The following table collects distance to the site's neighbours and change in volume per atom for 8 point defects in crystals that contain bismuth. These are calculated values, obtained with rev-vdW-DF2 using VASP.

| crystal | crystal structure | defect | mean distance to neighbours (Å) | change in volume (%) |
|---|---|---|---|---|
| Bi2Te2Se | P2/m | 25% I | 3.3969 | 2.471 |
| GaIn3Bi3Sb | Pmm2 | 8.33% Sn | 3.5171 | 0.503 |
| Bi2TeI | R-3m | 6.25% Pb, −1.6% biaxial strain in the (0001) plane | 3.2274 | -0.747 |
| Bi4As2Se3 | P-3m1 | Ge-doped, cell of 36 atoms | 2.9630 | -0.902 |
| GeBiSb3Te7 | P3m1 | Sn-doped, cell of 36 atoms | 3.1399 | -0.283 |
| GeBi2Sb2Te7 | P3m1 | S-doped, cell of 36 atoms | 2.9742 | -1.011 |
| BiSe | P-3m1 | Mo-doped, cell of 36 atoms | 2.8398 | -2.190 |
| GeBi4Se7 | P-3m1 | Sn-doped, cell of 36 atoms | 2.9285 | -0.785 |

The change in volume per atom ranges from -2.190 % for Mo-doped BiSe to 2.471 % for Bi2Te2Se with 25% I. If we compare the change in volume per atom with the distance to the site's neighbours, we see a general tendency for a larger change in volume per atom to come with a larger distance to the site's neighbours. An exception is Sn-doped GeBi4Se7. Its change in volume per atom (-0.785 %) is larger than that of S-doped GeBi2Sb2Te7 (-1.011 %), while its distance to the site's neighbours (2.9285 Å) is smaller than that of S-doped GeBi2Sb2Te7 (2.9742 Å).